**Volume per atom and net spin moment per atom of crystals of space group Cmmm, calculated**

We calculated volume per atom and net spin moment per atom for 17 crystals of space group Cmmm. The runs used PBE+U in VASP. Results are in the table. Mean atomic mass comes from the chemical formula, not from the calculations.

```json
[
  {"crystal": "NaV2F7", "volume per atom (Å³)": 13.0, "net moment per atom (μB)": 0.0, "mean atomic mass (u)": 26},
  {"crystal": "MgCr3O6", "volume per atom (Å³)": 10.8, "net moment per atom (μB)": 0.8, "mean atomic mass (u)": 28},
  {"crystal": "MgCo5F12", "volume per atom (Å³)": 11.9, "net moment per atom (μB)": 0.2, "mean atomic mass (u)": 30},
  {"crystal": "K4FeNi3F12", "volume per atom (Å³)": 13.8, "net moment per atom (μB)": 0.1, "mean atomic mass (u)": 31},
  {"crystal": "Ca2Mn3O5", "volume per atom (Å³)": 13.6, "net moment per atom (μB)": 1.4, "mean atomic mass (u)": 32},
  {"crystal": "MnFe2O3", "volume per atom (Å³)": 10.9, "net moment per atom (μB)": 0.0, "mean atomic mass (u)": 36},
  {"crystal": "GdAlB4", "volume per atom (Å³)": 10.4, "net moment per atom (μB)": 0.0, "mean atomic mass (u)": 38},
  {"crystal": "Sr4NiMoO8", "volume per atom (Å³)": 14.2, "net moment per atom (μB)": 0.1, "mean atomic mass (u)": 45},
  {"crystal": "Ba2Y2Ni4O11", "volume per atom (Å³)": 12.2, "net moment per atom (μB)": 0.2, "mean atomic mass (u)": 45},
  {"crystal": "Rb2CdCoF6", "volume per atom (Å³)": 16.5, "net moment per atom (μB)": 0.3, "mean atomic mass (u)": 46},
  {"crystal": "Sr4TaVO8", "volume per atom (Å³)": 14.6, "net moment per atom (μB)": 0.0, "mean atomic mass (u)": 51},
  {"crystal": "Sr4TaCrO8", "volume per atom (Å³)": 14.4, "net moment per atom (μB)": 0.0, "mean atomic mass (u)": 51},
  {"crystal": "LiLa4NiO8", "volume per atom (Å³)": 13.1, "net moment per atom (μB)": 0.1, "mean atomic mass (u)": 54},
  {"crystal": "La4VCuO8", "volume per atom (Å³)": 14.1, "net moment per atom (μB)": 0.2, "mean atomic mass (u)": 57},
  {"crystal": "Ba4CoMoO8", "volume per atom (Å³)": 16.1, "net moment per atom (μB)": 0.0, "mean atomic mass (u)": 59},
  {"crystal": "La4MnAgO8", "volume per atom (Å³)": 15.1, "net moment per atom (μB)": 0.0, "mean atomic mass (u)": 60},
  {"crystal": "EuTiGe2", "volume per atom (Å³)": 22.1, "net moment per atom (μB)": 1.8, "mean atomic mass (u)": 86}
]
```

Crystals with a larger volume per atom mostly have a higher mean atomic mass as well. NaV2F7 and GdAlB4 go against this. NaV2F7 has the larger volume per atom (13.0 Å³ against 10.4 Å³), yet its mean atomic mass is lower: 26 u against 38 u. The same kind of exception occurs for K4FeNi3F12 and Ba2Y2Ni4O11. K4FeNi3F12 has the larger volume per atom, 13.8 Å³ compared with 12.2 Å³. Its mean atomic mass, however, is lower, 31 u compared with 45 u.